### Calculated band gap and longitudinal speed of sound of crystals of three elements

This table shows the band gap and longitudinal speed of sound of 7 crystals of three elements. None of the values is measured: all were calculated in Quantum ESPRESSO with rVV10.

\begin{tabular}{lrrr}
\hline
crystal & structure & band gap (eV) & longitudinal speed of sound (km/s) \\
\hline
Ti3TaC4 & Pm-3m & 0.00 & 8.5 \\
HfPtSi & half-Heusler & 1.21 & 4.5 \\
TaMo3C4 & Pm-3m & 0.00 & 7.3 \\
SrCaTe2 & P4/mmm & 1.54 & 3.9 \\
SrCaS2 & P4/mmm & 2.36 & 5.8 \\
MgCdS2 & P-4m2 & 1.85 & 4.8 \\
MgCdO2 & P4/mmm & 0.27 & 6.2 \\
\hline
\end{tabular}

The longitudinal speed of sound and the band gap tend to move in opposite directions: where the longitudinal speed of sound is higher, the band gap is mostly smaller. We should not read too much into this tendency. For SrCaS2 the longitudinal speed of sound is 5.8 km/s and for HfPtSi it is 4.5 km/s, so SrCaS2 has the higher longitudinal speed of sound. Its band gap, however, is larger, at 2.36 eV against 1.21 eV. The longitudinal speed of sound of Ti3TaC4, 8.5 km/s, is the highest in the table, while that of SrCaTe2, 3.9 km/s, is the lowest.